# Values of distance to the site's neighbours and change in volume per atom in a set of point defects in crystals that contain indium

All entries in the table come from PBE calculations in GPAW and give the distance to the site's neighbours and change in volume per atom of 11 point defects in crystals that contain indium.

| crystal | crystal structure | defect | mean distance to neighbours (Å) | change in volume (%) |
|---|---|---|---|---|
| InSb | zinc blende | Ge-doped, cell of 32 atoms | 2.67 | −1.32 |
| Al2GaInSb2As2 | Pm | 25% S, +1.2% biaxial strain in the (001) plane | 2.62 | −0.74 |
| In4AsP3 | R3m | Ge-doped, cell of 32 atoms | 2.63 | 0.06 |
| AlIn2Sb2As | Imm2 | 25% Se, −4.5% biaxial strain in the (001) plane | 2.76 | 0.58 |
| InTe | I4/mcm | 6.25% Br | 2.82 | 0.61 |
| AlGa3InAs5 | R3m | Cd-doped, cell of 30 atoms | 2.62 | 1.05 |
| GaInAs2 | R3m | 25% Sn, +0.8% biaxial strain in the (0001) plane | 2.69 | 1.17 |
| AlIn2As3 | P3m1 | Ge-doped, cell of 24 atoms | 2.61 | 1.28 |
| AlInCu2S4 | I-4 | Zn-doped, cell of 32 atoms | 2.37 | 1.85 |
| InN | wurtzite | 25% Sn | 2.17 | 2.01 |
| AlIn2N3 | P3m1 | 16.7% C | 2.12 | 2.23 |

Crystals with a larger distance to the site's neighbours tend to have a smaller change in volume per atom. GaInAs2 with 25% Sn runs against this trend: its distance to the site's neighbours is larger than that of Al2GaInSb2As2 with 25% S (2.69 Å against 2.62 Å), yet its change in volume per atom is larger (1.17 % against −0.74 %). A mean change in volume per atom of −0.49 % holds for the 3 crystals that contain antimony, compared with 1.28 % for the remaining ones. AlIn2N3 with 16.7% C has the largest change in volume per atom (2.23 %) and Ge-doped InSb the smallest change in volume per atom (−1.32 %).